Each row is one of 6 crystals of space group Pnma that contain oxygen, with its mean nearest-neighbour distance, effective electron mass, minimum direct gap and density as calculated with PBE in the unnamed code.

```
crystal  mean nearest-neighbour distance (Å)  electron mass (mₑ)  minimum direct gap (eV)  density (g/cm³)
HfSeO5                                1.7301               0.641                    2.781             4.53
Na2O                                  2.3713               0.297                    1.783             2.50
HfSO5                                 1.6085               0.949                    4.241             4.24
FeHO2                                 1.4343               2.513                    0.475             4.18
SrMgO2                                2.1443               0.356                    3.521             4.21
SnSO5                                 1.6034               0.310                    0.328             3.51
```

Most of the time, the crystal with the larger minimum direct gap is also the one with the higher density. Not every pair fits. With 1.783 eV, Na2O has a larger minimum direct gap than FeHO2 (0.475 eV), and still its density of 2.50 g/cm³ is lower than that of FeHO2, 4.18 g/cm³. Of all the crystals here, HfSeO5 gives the highest density, 4.53 g/cm³, and Na2O the lowest density, 2.50 g/cm³.